Data for crystals of space group P-4m2: calculated effective hole mass and band gap

We calculated the effective hole mass and band gap of 16 crystals of space group P-4m2 with PBEsol. The calculations were run in Quantum ESPRESSO 7.5, and the results are collected in the table below.

| crystal | hole mass (mₑ) | band gap (eV) |
|---|---|---|
| Al2Ga2Sb3P | 0.1 | 0.4 |
| ZnCdTe2 | 0.2 | 0.8 |
| MgHgSe2 | 0.2 | 0.5 |
| Al4Sb3As | 0.2 | 0.8 |
| Zn4Te3Se | 0.2 | 1.1 |
| Be4Te3Se | 0.3 | 1.7 |
| Be2SeS | 0.4 | 2.3 |
| ScAlGa2N4 | 0.9 | 2.2 |
| Nb2Fe2SbAs | 1.0 | 0.4 |
| Zr3GeO8 | 1.3 | 1.1 |
| Li12CrMoN8 | 1.3 | 1.9 |
| YNbO4 | 1.4 | 1.7 |
| Li4Ti2SiGeO10 | 1.5 | 3.5 |
| Li4Ti2SiSnO10 | 1.6 | 3.3 |
| Li4Ti2SiPbO10 | 1.6 | 1.8 |
| HfSnO4 | 1.7 | 1.9 |

The effective hole mass and the band gap tend to go together here. Where the effective hole mass is larger, the band gap is mostly larger as well. Compare Nb2Fe2SbAs with Zn4Te3Se: the effective hole mass of Nb2Fe2SbAs is larger (1.0 mₑ against 0.2 mₑ), while its band gap is smaller (0.4 eV against 1.1 eV). This runs against the tendency.